**Calculated minimum optical phonon frequency, elastic constant C12, Poisson's ratio and formation energy of crystals of space group Pm-3m**

For 14 crystals of space group Pm-3m, the table lists the minimum optical phonon frequency, elastic constant C12, Poisson's ratio and formation energy as computed with PET-MAD-S 1.6. I ran all calculations in UPET 0.3.1.

| crystal | min. optical phonon at Γ (cm⁻¹) | C12 (GPa) | Poisson's ratio | formation energy (eV/atom) |
|---|---|---|---|---|
| Lu4PN3 | 73.1 | 45 | 0.15 | −1.76 |
| Sc3CdC | 142.4 | 37 | 0.18 | −0.63 |
| Hf4BC3 | 137.1 | 77 | 0.19 | −0.94 |
| Sc3InN4 | 170.1 | 112 | 0.21 | −1.64 |
| Y3ZnN | 76.1 | 40 | 0.22 | −0.92 |
| Ca3PI3 | 29.0 | 11 | 0.23 | −1.73 |
| Ca3AsI3 | 28.6 | 10 | 0.23 | −1.78 |
| La4Bi3Sb | 42.7 | 10 | 0.25 | −1.34 |
| Hf3CdN4 | 112.0 | 114 | 0.25 | −1.36 |
| HfTa3C4 | 90.6 | 78 | 0.25 | −0.83 |
| Y3GaP4 | −116.7 | 28 | 0.27 | −1.30 |
| Mg3GaAs | −119.1 | 13 | 0.32 | 0.04 |
| Sr3CdF8 | 51.6 | 53 | 0.33 | −3.82 |
| Ti3AlGe | −130.6 | 13 | 0.36 | 0.21 |

Of all entries, Ti3AlGe has the highest Poisson's ratio (0.36) and Lu4PN3 the lowest (0.15). Crystals with a higher minimum optical phonon frequency tend to have a lower Poisson's ratio. An exception: Sc3InN4 has a higher minimum optical phonon frequency than Lu4PN3 (170.1 cm⁻¹ against 73.1 cm⁻¹), yet its Poisson's ratio of 0.21 is higher than the 0.15 of Lu4PN3. The tendency fails as well for Sr3CdF8 against Ca3AsI3: the minimum optical phonon frequency is higher for Sr3CdF8 (51.6 cm⁻¹ vs. 28.6 cm⁻¹), but the Poisson's ratio of Sr3CdF8 is higher (0.33 vs. 0.23). The mean Poisson's ratio is 0.21 for the 4 crystals that contain nitrogen and 0.26 for those that do not. Where a phonon frequency in this table is negative, it represents an imaginary mode. I take this as evidence that the structure is not stable in this form.